### Point defects in crystals that contain arsenic: change in volume per atom, distance to the site's neighbours and density of states near the Fermi level

For 6 point defects in crystals that contain arsenic, the change in volume per atom, distance to the site's neighbours and density of states near the Fermi level were calculated with GFN1-xTB using tblite 0.8.0. The results are collected in the following table.

\begin{tabular}{lrrrrr}
\hline
crystal & crystal structure & defect & change in volume (\%) & mean distance to neighbours (Å) & DOS within 0.4 eV of the Fermi level (states/eV per atom) \\
\hline
B2AsN & Pm & 16.7\% Si & 29.3 & 2.51 & 0.148 \\
B5As2N3 & R3m & 25\% Sn & 1.6 & 2.38 & 0.150 \\
B6AsP2N3 & Cm & Ge-doped, cell of 24 atoms & 2.0 & 1.99 & 0.056 \\
B3AsN2 & P3m1 & S-doped, cell of 24 atoms & 0.0 & 1.97 & 0.134 \\
B4AsN3 & P3m1 & 8.33\% C & -0.3 & 1.63 & 0.027 \\
B4AsPN2 & P1 & 25\% C & 0.7 & 1.54 & 0.090 \\
\hline
\end{tabular}

In general, the distance to the site's neighbours is larger where the density of states near the Fermi level is higher. A counterexample is provided by B5As2N3 with 25% Sn and B2AsN with 16.7% Si. The former has the higher density of states near the Fermi level, 0.150 states/eV per atom as opposed to 0.148 states/eV per atom, but the smaller distance to the site's neighbours, 2.38 Å as opposed to 2.51 Å. The highest density of states near the Fermi level in the table belongs to B5As2N3 with 25% Sn (0.150 states/eV per atom), whereas the lowest density of states near the Fermi level is found for B4AsN3 with 8.33% C (0.027 states/eV per atom).